The density of states near the Fermi level, substitution energy and distance to the site's neighbours of 8 point defects in crystals that contain selenium were computed in the unnamed code at the rVV10 level and are listed here.

| crystal | crystal structure | defect | DOS within 0.4 eV of the Fermi level (states/eV per atom) | substitution energy (eV) | mean distance to neighbours (Å) |
|---|---|---|---|---|---|
| Bi3Se4 | R-3m | S-doped, cell of 28 atoms | 0.4 | −0.171 | 3.08 |
| Hf2TeSeS2 | P3m1 | I-doped, cell of 24 atoms | 0.3 | −0.436 | 2.98 |
| TaWSe3S | P3m1 | Sb-doped, cell of 24 atoms | 0.5 | 3.387 | 2.71 |
| Hf3TaTeSe7 | P3m1 | Re-doped, cell of 48 atoms | 0.2 | 1.206 | 2.67 |
| NbW3Se8 | P-6m2 | As-doped, cell of 36 atoms | 0.4 | 1.392 | 2.58 |
| NbWSe4 | P-6m2 | Fe-doped, cell of 24 atoms | 0.5 | 1.641 | 2.51 |
| PdSe2 | Pa-3 | P-doped, cell of 24 atoms | 0.6 | −0.119 | 2.44 |
| Nb2PdSe2S4 | C2/m | Al-doped, cell of 45 atoms | 0.2 | −0.572 | 2.41 |

S-doped Bi3Se4 has the largest distance to the site's neighbours, 3.08 Å, while Al-doped Nb2PdSe2S4 has the smallest, 2.41 Å. The density of states near the Fermi level does not follow the distance to the site's neighbours in any clear way here. Averaged over the 3 crystals that contain niobium, the distance to the site's neighbours is 2.50 Å, against 2.78 Å for the rest. Defect energies are for neutral defects and for atoms exchanged with the pure elements.